Band gaps in a set of crystals that contain aluminium

I calculated the band gaps of 7 crystals that contain aluminium with M11 in VASP and list the results in the table below. The structures used here had been relaxed beforehand with HSE06, a different method. Note on the mass column: these values follow from the formulas and were not computed.

\begin{tabular}{lrr}
\hline
crystal & band gap (eV) & mean atomic mass (u) \\
\hline
AlAgHg2Te4 (I-42m) & 4.749 & 130.80 \\
AlCdAgHgTe4 (I-4) & 5.368 & 119.78 \\
AlCd2AgTe4 (I-42m) & 5.995 & 108.76 \\
AlCuTe2 (I-42d) & 6.520 & 86.43 \\
AlGaCu2O4 (P2/c) & 9.480 & 35.97 \\
AlGaCu2O4 (P2/m) & 9.489 & 35.97 \\
AlCuO2 (R-3m) & 9.691 & 30.63 \\
\hline
\end{tabular}

The band gap ranges from 4.749 eV for AlAgHg2Te4 to 9.691 eV for AlCuO2. Across the table, the mean atomic mass and the band gap broadly move in opposite directions. Among the crystals, 4 contain tellurium. Their mean band gap is 5.658 eV, compared with 9.553 eV for the others.